Crystals of space group R3m: band gaps

Using SIESTA with WC, band gaps were computed for 6 crystals of space group R3m, and these values make up the table below. All geometries come from an earlier relaxation with PBE. The mean atomic mass is not a calculated result: it follows directly from the formula.

\begin{tabular}{lrr}
\hline
crystal & band gap (eV) & mean atomic mass (u) \\
\hline
LiFe3Co3Si4 & 0.00 & 42 \\
Si4PbC5 & 0.32 & 38 \\
HgSnCO & 0.00 & 87 \\
GaCuO2 & 0.00 & 41 \\
Si4SnC5 & 0.98 & 29 \\
Si4GeC5 & 1.84 & 25 \\
\hline
\end{tabular}

Along Si4GeC5 1.84 eV, Si4SnC5 0.98 eV, Si4PbC5 0.32 eV, where one element moves down its group, the band gap goes down with each step. If the rows are compared pairwise, the one with the higher mean atomic mass usually has the smaller band gap. Compared with measurement, band gaps from WC are usually too small.